## Surface energy and mean nearest-neighbour distance of films that contain iron

The table below lists 10 films that contain iron with their surface energy and mean nearest-neighbour distance, all of them calculated with PET-OMat-S in UPET 0.3.1.

```
crystal          crystal structure    film  surface energy (J/m²)  mean nearest-neighbour distance (Å)
FeNiPt2(110)                P4/mmm   3.8 Å                    2.1                               2.5541
Fe3Ge(0001)               P6_3/mmc   6.2 Å                    1.6                               2.5184
MnFe2Ni3(110)                 Pmmm   8.1 Å                    2.0                               2.4617
Fe2NiRu(110)                P4/mmm   8.4 Å                    2.1                               2.4485
Fe3Co(110)                   Fm-3m   8.0 Å                    2.4                               2.4316
FeCoPd(100)                   I4mm   7.0 Å                    1.9                               2.4283
FeMoAs2(100)                Pmn2_1  10.0 Å                    1.3                               2.4234
MnFeCo(100)                   I4mm   4.2 Å                    2.5                               2.4216
Fe2Co3Ge(10-10)              P-3m1   3.4 Å                    2.1                               2.3387
AlFeF5(100)                   Immm   5.4 Å                    0.7                               1.8287
```

If you run down the column, FeNiPt2(110) has the largest mean nearest-neighbour distance at 2.5541 Å, and AlFeF5(100) has the smallest at 1.8287 Å. If you try to line up the surface energies against the mean nearest-neighbour distances, no clear pattern comes out for these crystals.